### Density, bulk modulus and maximum zone-centre phonon frequency without LO shift: crystals of space group Pm that contain silicon

Here are 7 crystals of space group Pm that contain silicon. The density, bulk modulus and maximum zone-centre phonon frequency without LO shift in each row come from MACE-MPA-0 calculations run in MACE.

```
crystal      density (g/cm³)  bulk modulus (GPa)  max. phonon at Γ, no LO shift (cm⁻¹)
Ti3WSi4                  6.3                 163                                 424.6
Co2PtIrSi4               9.6                 189                                 400.3
ZrTi2MoSi4               5.4                 156                                 390.6
Ni7IrSi6Ge2              7.4                 159                                 387.2
Co3PtSiGe3               9.3                 160                                 355.2
Pt4SiGe3                13.0                 155                                 338.5
Co2Ni2SiGe3              7.6                 149                                 332.7
```

Crystals with a higher bulk modulus mostly have a higher maximum zone-centre phonon frequency without LO shift too. Co3PtSiGe3 and ZrTi2MoSi4 go against this. Co3PtSiGe3 has the higher bulk modulus, 160 GPa to 156 GPa, while its maximum zone-centre phonon frequency without LO shift of 355.2 cm⁻¹ is lower than the 390.6 cm⁻¹ of ZrTi2MoSi4. Split the table: 4 crystals contain germanium. Their mean bulk modulus is 156 GPa, against 169 GPa for the rest. Whether all of these crystals can be made is not something these calculations show. Some are known only on paper.